**Computed mean nearest-neighbour distance, density of states near the Fermi level and maximum zone-centre phonon frequency without LO shift of crystals that contain iridium**

Below are calculated mean nearest-neighbour distance, density of states near the Fermi level and maximum zone-centre phonon frequency without LO shift for 7 crystals that contain iridium. The calculations used optB88-vdW and ran in SIESTA.

```json
[
  {"crystal": "IrO2", "structure": "rutile", "mean nearest-neighbour distance (Å)": 1.9715, "DOS within 0.2 eV of the Fermi level (states/eV per atom)": 0.5, "max. phonon at Γ, no LO shift (cm⁻¹)": 737},
  {"crystal": "Li2GaIr", "structure": "F-43m", "mean nearest-neighbour distance (Å)": 2.6053, "DOS within 0.2 eV of the Fermi level (states/eV per atom)": 0.3, "max. phonon at Γ, no LO shift (cm⁻¹)": 430},
  {"crystal": "NiIr2Si6", "structure": "I4/mmm", "mean nearest-neighbour distance (Å)": 2.4400, "DOS within 0.2 eV of the Fermi level (states/eV per atom)": 0.3, "max. phonon at Γ, no LO shift (cm⁻¹)": 385},
  {"crystal": "IrSi2", "structure": "fluorite", "mean nearest-neighbour distance (Å)": 2.4972, "DOS within 0.2 eV of the Fermi level (states/eV per atom)": 0.4, "max. phonon at Γ, no LO shift (cm⁻¹)": 298},
  {"crystal": "IrMoSi", "structure": "half-Heusler", "mean nearest-neighbour distance (Å)": 2.5429, "DOS within 0.2 eV of the Fermi level (states/eV per atom)": 0.8, "max. phonon at Γ, no LO shift (cm⁻¹)": 274},
  {"crystal": "TaNbIr2", "structure": "P4/mmm", "mean nearest-neighbour distance (Å)": 2.8048, "DOS within 0.2 eV of the Fermi level (states/eV per atom)": 0.8, "max. phonon at Γ, no LO shift (cm⁻¹)": 223},
  {"crystal": "IrPb", "structure": "P6/mmm", "mean nearest-neighbour distance (Å)": 2.8654, "DOS within 0.2 eV of the Fermi level (states/eV per atom)": 0.5, "max. phonon at Γ, no LO shift (cm⁻¹)": 158}
]
```

IrO2 has the highest maximum zone-centre phonon frequency without LO shift in the table, at 737 cm⁻¹. IrPb has the lowest, at 158 cm⁻¹. Sort the crystals by mean nearest-neighbour distance, and the maximum zone-centre phonon frequency without LO shift mostly falls as you go. Li2GaIr and IrSi2 go against the trend. The mean nearest-neighbour distance is 2.6053 Å for Li2GaIr and 2.4972 Å for IrSi2. But the maximum zone-centre phonon frequency without LO shift is 430 cm⁻¹ for Li2GaIr and 298 cm⁻¹ for IrSi2, so it is higher for Li2GaIr.